Below are the band gaps of 8 crystals with the rock-salt structure. They were calculated with G0W0@PBE. The program was VASP. All structures had already been relaxed with PBEsol. This is a different method from the one used for the values. Unlike the other columns, the mean atomic mass does not come from the calculations. It is read off the formula.

| crystal | band gap (eV) | mean atomic mass (u) |
|---|---|---|
| TlI | 2.819 | 165.6 |
| TlCl | 3.457 | 119.9 |
| CsI | 6.239 | 129.9 |
| KI | 6.269 | 83.0 |
| CsCl | 7.545 | 84.2 |
| RbCl | 7.764 | 60.5 |
| KCl | 8.117 | 37.3 |
| LiF | 13.584 | 13.0 |

- Where the mean atomic mass is higher, the band gap is usually smaller.
- CsI and TlCl go against this tendency. The mean atomic mass of CsI is higher, at 129.9 u against 119.9 u. Yet its band gap is larger, at 6.239 eV against 3.457 eV.
- In the series KCl 8.117 eV, RbCl 7.764 eV, CsCl 7.545 eV, one element is replaced by the next one down its group. The band gap decreases with each step.